### Calculated Fermi velocity and degree of spin polarisation near the Fermi level for crystals that contain nickel

The table below lists the Fermi velocity and degree of spin polarisation near the Fermi level of 13 crystals that contain nickel, all calculated with revPBE in FLEUR. We did not relax the structures with the same method. They had been relaxed with PBEsol before these calculations.

| crystal | structure | mean Fermi velocity (×10⁵ m/s) | degree of spin polarisation (%) |
|---|---|---|---|
| Ni3Pd | Cmmm | 2.5 | 79 |
| CoNiCu2 | I-4m2 | 2.2 | 72 |
| CoNiCu | I4mm | 3.3 | 64 |
| NiCuPt | P3m1 | 3.2 | 63 |
| CoNiPt2 | I-4m2 | 3.0 | 57 |
| FeCoNiPd | Pmmm | 3.7 | 56 |
| FeNiPt2 | P4/mmm | 3.7 | 54 |
| FeCoNiPt | Pmmm | 3.8 | 45 |
| Co2NiRh | P3m1 | 3.0 | 40 |
| GaNi3 | Cu3Au type | 2.3 | 34 |
| FeNi | P4/mmm | 4.8 | 33 |
| AlNi3 | Cu3Au type | 2.3 | 32 |
| NiMoSi | half-Heusler | 2.1 | 22 |

Knowing the degree of spin polarisation near the Fermi level of a crystal in this table tells you little about its Fermi velocity. In the degree of spin polarisation near the Fermi level column the two ends are Ni3Pd and NiMoSi: Ni3Pd has the highest degree of spin polarisation near the Fermi level with 79 %, and NiMoSi the lowest degree of spin polarisation near the Fermi level with 22 %.